### Calculated bulk modulus and maximum zone-centre phonon frequency without LO shift of crystals of three elements

This entry collects bulk modulus and maximum zone-centre phonon frequency without LO shift for 8 crystals of three elements. The values come from SevenNet-0 calculations carried out in SevenNet 0.13.0.

| crystal | bulk modulus (GPa) | max. phonon at Γ, no LO shift (cm⁻¹) |
|---|---|---|
| Ta2Nb4C3 (Cm) | 226.79 | 617.8 |
| Mn3ZnGe2 (P6/mmm) | 71.36 | 301.4 |
| Li4FeF7 (F-43m) | 47.08 | 584.5 |
| CuInS2 (P6_3/mmc) | 54.31 | 406.4 |
| HfTi3Mn4 (Fmmm) | 173.94 | 263.6 |
| Ta2NbC3 (P-3m1) | 305.05 | 580.4 |
| Ga5Co2Ru3 (R-3m) | 182.70 | 225.8 |
| TiNbSi4 (P2_1/m) | 147.23 | 348.7 |

In terms of maximum zone-centre phonon frequency without LO shift, Ta2Nb4C3 comes top with 617.8 cm⁻¹ and Ga5Co2Ru3 bottom with 225.8 cm⁻¹. No clear trend links the bulk modulus to the maximum zone-centre phonon frequency without LO shift among these crystals. The maximum zone-centre phonon frequency without LO shift of Li4FeF7, 584.5 cm⁻¹, is close to that of Ta2NbC3, 580.4 cm⁻¹. Their bulk modulus, however, is quite different, at 47.08 GPa and 305.05 GPa.